We calculated the lattice parameter c, mean nearest-neighbour distance and band gap of 6 crystals of space group I4_1/a that contain oxygen with PBEsol, using GPAW. The table collects the results.

```
crystal    c (Å)  mean nearest-neighbour distance (Å)  band gap (eV)
SrMoO4   11.9144                                 1.90          3.727
KBrO4    13.0578                                 1.85          3.022
BiAsO4   11.6591                                 1.84          2.768
LuVO4    10.9479                                 1.82          2.487
BiVO4    11.5667                                 1.84          1.996
VInO4    10.8864                                 1.81          1.595
```

The lattice parameter c ranges from 10.8864 Å for VInO4 up to 13.0578 Å for KBrO4. Crystals with a larger lattice parameter c mostly have a larger mean nearest-neighbour distance too. SrMoO4 and KBrO4 are one counterexample. The lattice parameter c of KBrO4 (13.0578 Å) is larger than that of SrMoO4 (11.9144 Å), but the mean nearest-neighbour distance of KBrO4 (1.85 Å) is smaller than that of SrMoO4 (1.90 Å).